For 8 crystals of space group C2/m that contain germanium, the minimum direct gaps given here were calculated with LDA, using GPAW. All structures used here had first been relaxed with r2SCAN. Unlike the other columns, the mean atomic mass comes from the formula alone and not from the calculations.

| crystal | mean atomic mass (u) | minimum direct gap (eV) |
|---|---|---|
| Al4GeO8 | 23.7 | 4.00 |
| Ga4GeO8 | 36.9 | 2.25 |
| Zn2GeSn2O8 | 43.8 | 1.69 |
| Si3Ge2 | 45.9 | 0.79 |
| Ge3PbO8 | 46.1 | 0.36 |
| In4GeO8 | 50.8 | 1.28 |
| Zn2GePb2O8 | 57.4 | 0.41 |
| SiGe2 | 57.8 | 0.88 |

In general, the mean atomic mass tends to be lower where the minimum direct gap is larger, though not in every case. SiGe2 goes against this trend. Its minimum direct gap is larger than that of Ge3PbO8, 0.88 eV against 0.36 eV. Yet its mean atomic mass is higher, 57.8 u against 46.1 u.